The table lists the density of states near the Fermi level, volume per atom, density and c-axis Drude plasma energy of 10 crystals of three elements, calculated with SG4 in VASP 6.6.1.

\begin{tabular}{lrrrrr}
\hline
crystal & structure & DOS within 0.2 eV of the Fermi level (states/eV per atom) & volume per atom (Å³) & density (g/cm³) & c-axis Drude plasma energy (eV) \\
\hline
ScTiN2 & R-3m & 0.31 & 10.10 & 5.0 & 5.85 \\
V2GeC & R3m & 0.66 & 11.49 & 6.7 & 3.45 \\
TaAl2Cu & P4/mmm & 0.26 & 14.60 & 8.5 & 5.33 \\
ScHfN2 & R-3m & 0.22 & 11.22 & 9.3 & 6.91 \\
NbRuGe & P-6m2 & 0.50 & 15.08 & 9.8 & 6.75 \\
NbCo2Rh & P4/mmm & 0.86 & 12.48 & 10.4 & 4.95 \\
TaCo2Cu & P4/mmm & 0.17 & 11.97 & 12.6 & 2.59 \\
TaRuGe & P-6m2 & 0.49 & 15.07 & 13.0 & 6.88 \\
NbRhIr2 & P4/mmm & 0.41 & 14.47 & 16.7 & 5.35 \\
TaCuIr2 & P4/mmm & 0.19 & 14.20 & 18.4 & 3.26 \\
\hline
\end{tabular}

Here the c-axis Drude plasma energy says little about the density of states near the Fermi level. For the 3 crystals that contain copper, the mean c-axis Drude plasma energy is 3.73 eV. For the rest it is 5.73 eV.